### Computed electron mean free path at 300 K and formation energy of crystals of two elements

This table gives calculated values of the electron mean free path at 300 K and formation energy for 8 crystals of two elements. All values come from r2SCAN calculations run in the unnamed plane-wave code.

```
crystal            electron mean free path at 300 K (nm)  formation energy (eV/atom)
PdRh2 (Immm)                                           4                        0.08
V3Pd2 (I4/mmm)                                         6                       −0.23
Ta6C5 (C2/m)                                           6                       −0.76
AlPd7 (Fm-3m)                                          6                       −0.32
Al5W (R-3c)                                           12                       −0.17
CaMg3 (Fm-3m)                                         13                       −0.05
Al2Cu (CdI2 type)                                     23                       −0.10
TiOs (CsCl type)                                      60                       −0.81
```

For these crystals, knowing the formation energy tells you little about the electron mean free path at 300 K. With 0.08 eV/atom, the formation energy of PdRh2 is the highest in this table. The formation energy of TiOs, −0.81 eV/atom, is the lowest.